The table lists the band gap, density and volume per atom of 8 crystals that contain caesium, calculated with PBEsol in the unnamed code.

| crystal | structure | band gap (eV) | density (g/cm³) | volume per atom (Å³) |
|---|---|---|---|---|
| CsTe2O6 | R-3m | 0.4 | 5.64 | 15.8 |
| Cs2NaInF6 | Fm-3m | 5.5 | 4.92 | 17.5 |
| CsTe2S6 | R-3m | 0.0 | 3.62 | 29.6 |
| Cs2TeCl6 | Fm-3m | 2.6 | 3.54 | 31.6 |
| CsRbBrCl | P4mm | 4.4 | 4.11 | 33.7 |
| CsTe2Se6 | R-3m | 0.0 | 4.63 | 34.3 |
| CsSrCl3 | cubic perovskite | 5.0 | 3.08 | 35.3 |
| Cs4V2S5 | Cm | 0.0 | 3.01 | 39.8 |

In general, the density was lower where the volume per atom was larger. An exception appeared between CsTe2Se6 and CsTe2S6. The volume per atom was 34.3 Å³ for CsTe2Se6 and 29.6 Å³ for CsTe2S6, but the density was 4.63 g/cm³ and 3.62 g/cm³, so the density of CsTe2Se6 was higher.

The mean atomic mass was 95.8 u for CsTe2Se6 and 64.5 u for CsTe2S6. Because density equals the mean atomic mass divided by the volume per atom, this difference made CsTe2Se6 the denser crystal despite its larger volume per atom. Cs4V2S5 had the largest volume per atom, at 39.8 Å³, and CsTe2O6 the smallest, at 15.8 Å³. With PBEsol, calculated band gaps typically fall below measured values.